### Mean nearest-neighbour distance and density of crystals of two elements

For this table I ran SevenNet with SevenNet-0 on 15 crystals of two elements and took their mean nearest-neighbour distance and density from the output. The mean atomic mass is not something I calculated. It follows directly from the formula.

```
crystal	mean nearest-neighbour distance (Å)	density (g/cm³)	mean atomic mass (u)
Si3N4 (P31c)	1.74	3.118	20
Li3Ga2 (R-3m)	2.68	3.492	32
ScB2 (P6/mmm)	2.05	3.655	22
ZrS2 (Pbcn)	2.55	3.723	52
SiGe (P-3m1)	2.41	3.805	50
CuBr (wurtzite)	2.45	5.149	72
GeTe (R3m)	2.84	5.848	100
GaN (wurtzite)	1.97	5.918	42
NiTe2 (CdI2 type)	2.60	7.483	105
MnFe6 (C2/m)	2.42	8.271	56
Cu5Sn (R32)	2.62	8.857	73
Ni4W (I4/m)	2.54	11.875	84
Co2Pb3 (P-4c2)	2.67	12.006	148
InAu2 (P6_3/mmc)	2.83	14.296	170
AgAu2 (CdI2 type)	2.93	15.334	167
```

As far as I can see, mean atomic mass and mean nearest-neighbour distance tend to rise together here. CuBr and Li3Ga2 don't fit the trend. Although CuBr has the higher mean atomic mass (72 u versus 32 u), its mean nearest-neighbour distance is smaller: 2.45 Å against 2.68 Å. The mean nearest-neighbour distance ranges from 1.74 Å for Si3N4 up to 2.93 Å for AgAu2.